## Crystals of space group C222 that contain platinum: computed lattice parameter a and density

The table lists 9 crystals of space group C222 that contain platinum. For each, it gives the lattice parameter a and density. The values were calculated with PBE in VASP.

| crystal | a (Å) | density (g/cm³) |
|---|---|---|
| AuPtSn8 | 6.64 | 8.693 |
| PdPtSn8 | 6.53 | 8.396 |
| Ti3Pt3SiGe2 | 5.96 | 9.449 |
| Hf2CoPt3Si4 | 5.54 | 11.988 |
| Al8Cu2AgPt | 5.07 | 5.564 |
| Al8Cu2PtRu | 5.06 | 5.693 |
| Al8Cu2PtIr | 4.99 | 6.504 |
| Al8Cu2PtRh | 4.99 | 5.731 |
| Al8CoCu2Pt | 4.91 | 5.518 |

Lattice parameter a and density tended to rise together. A larger lattice parameter a usually came with a higher density. The tendency failed for Al8Cu2AgPt and Al8Cu2PtIr. Al8Cu2AgPt had a larger lattice parameter a (5.07 Å against 4.99 Å). But its density of 5.564 g/cm³ was lower than the 6.504 g/cm³ of Al8Cu2PtIr. The largest lattice parameter a belonged to AuPtSn8. It came to 6.64 Å. The smallest belonged to Al8CoCu2Pt, at 4.91 Å. PBE usually gives volumes slightly larger than measured. Densities therefore come out slightly too low.